## Calculated net spin moment per atom and formation energy of crystals of space group R-3m

For each of 10 crystals of space group R-3m, the net spin moment per atom and formation energy were calculated with PBE+U using VASP and are given in the table below.

| crystal | net moment per atom (μB) | formation energy (eV/atom) |
|---|---|---|
| SrNb2V2O11 | 0.00 | −2.853 |
| Li2Fe3BiO8 | 0.00 | −1.748 |
| K2LiVF6 | 0.00 | −3.222 |
| Ba2MnSeO6 | 0.00 | −2.265 |
| Li2Co3BiO8 | 0.00 | −1.591 |
| Ba5V4AgO15 | 0.04 | −2.689 |
| Cs2ZrNi3F12 | 0.11 | −3.017 |
| Cs2KVF6 | 0.20 | −3.199 |
| Eu2Mn15Ga2C3 | 0.28 | 0.016 |
| VAl2Co3O8 | 0.71 | −2.297 |

The formation energy of Ba2MnSeO6, −2.265 eV/atom, is close to that of VAl2Co3O8, −2.297 eV/atom. Their net spin moments per atom differ clearly: 0.00 μB against 0.71 μB. In this table, the formation energy and the net spin moment per atom show no clear relation.